# Results for point defects in crystals that contain yttrium: maximum gap near the Fermi level and distance to the site's neighbours

The following table summarises maximum gap near the Fermi level and distance to the site's neighbours for 19 point defects in crystals that contain yttrium. The values were computed in VASP 6.6.1 at the PBEsol level.

```
crystal    crystal structure                                                              defect  max. gap near the Fermi level (eV)  mean distance to neighbours (Å)
LuYO3                   P3m1  Ba-doped, +1% biaxial strain in the (0001) plane, cell of 30 atoms                                4.25                            2.523
LaYO3                  P-3m1                                                             5.56% N                                3.25                            2.277
La3YO6                    Cm                                                             8.33% N                                3.10                            2.365
LaYNb2O8                  C2                                                             6.25% H                                3.08                            1.899
YAlGaN3                   Cc                                                              25% Sn                                2.15                            2.058
NaLiY2S4                C2/m                                                              25% Hf                                1.68                            2.577
YInN2                   R-3m                                           S-doped, cell of 28 atoms                                1.65                            2.599
YSc3Al2N6                 Cm                                                             8.33% C                                1.60                            2.284
YSb              zinc blende                                          La-doped, cell of 32 atoms                                1.30                            3.112
YVO4                  I4_1/a                                          Se-doped, cell of 24 atoms                                1.22                            2.270
Y3Al2InN6               P31m                                                             5.56% O                                1.09                            2.193
YScIn2N4                 R3m                                                             6.25% O                                1.00                            2.353
Y2Sc5InN8               C222                                          Cd-doped, cell of 32 atoms                                0.65                            2.429
Y3Sc2InN6               P2/m                                          Ca-doped, cell of 24 atoms                                0.65                            2.455
Y2ScInN4                 R3m                                                             6.25% C                                0.63                            2.359
YSc2InN4                 R3m                  12.5% Mg, −2.4% biaxial strain in the (0001) plane                                0.62                            2.265
Y2Sc2InN5                R3m                                          Hg-doped, cell of 40 atoms                                0.53                            2.433
NaYCo4O8               F-43m                                          Mn-doped, cell of 28 atoms                                0.49                            1.933
YN                 rock salt                                          Ti-doped, cell of 32 atoms                                0.22                            2.283
```

For Ba-doped LuYO3, a maximum gap near the Fermi level of 4.25 eV is obtained, the largest in the table. The smallest, 0.22 eV, is obtained for Ti-doped YN. For the crystals listed, the maximum gap near the Fermi level shows no clear dependence on the distance to the site's neighbours. Averaged over the 3 crystals that contain lanthanum, the maximum gap near the Fermi level is 3.14 eV. For the remaining crystals the average is 1.23 eV.